We ran r2SCAN calculations in GPAW for 10 crystals with the rock-salt structure, and the table shows the resulting transverse speed of sound and lattice parameter a.

| crystal | transverse speed of sound (km/s) | a (Å) |
|---|---|---|
| AlP | 4.317 | 5.053 |
| SiSn | 2.267 | 5.616 |
| InP | 2.666 | 5.495 |
| InN | 3.581 | 4.654 |
| NiH | 3.046 | 3.685 |
| InAs | 2.230 | 5.682 |
| ZnO | 3.200 | 4.268 |
| GeC | 4.290 | 4.347 |
| SnTe | 2.213 | 6.362 |
| LaBi | 1.958 | 6.664 |

There is a general trend in the table for the lattice parameter a to be smaller where the transverse speed of sound is higher. One exception is AlP. Its transverse speed of sound is higher than that of NiH (4.317 km/s against 3.046 km/s), yet its lattice parameter a is larger (5.053 Å against 3.685 Å). If you sort by lattice parameter a, LaBi comes out on top with 6.664 Å, while NiH sits at the bottom with 3.685 Å.